## Calculated maximum gap near the Fermi level and maximum atomic spin moment for point defects in crystals that contain cadmium

For 7 point defects in crystals that contain cadmium, maximum gap near the Fermi level and maximum atomic spin moment were calculated with PW91 using SIESTA 5.4.2 and are tabulated below. Before these calculations, each structure was relaxed with PBE.

```
crystal      crystal structure                                      defect  max. gap near the Fermi level (eV)  max. spin moment of an atom (μB)
CdCu2GeS4               Pmn2_1                  Cl-doped, cell of 32 atoms                                0.39                              0.25
In2CdO4                 spinel                Cd vacancy, cell of 27 atoms                                0.74                              0.47
MgZn4CdO6                   Cm  Zn vacancy (site 3 of 4), cell of 35 atoms                                1.05                              0.36
Ti2CdNiO6                   R3                  Ag-doped, cell of 40 atoms                                1.12                              1.60
ScInCdO4                   R3m                Cd vacancy, cell of 27 atoms                                1.33                              0.49
MgZnCd2S2O2               Amm2                Cd vacancy, cell of 31 atoms                                1.42                              0.36
CdMoSnO6                  P312            H interstitial, cell of 28 atoms                                1.74                              0.29
```

Maximum gap near the Fermi level and maximum atomic spin moment show no clear relation in this table.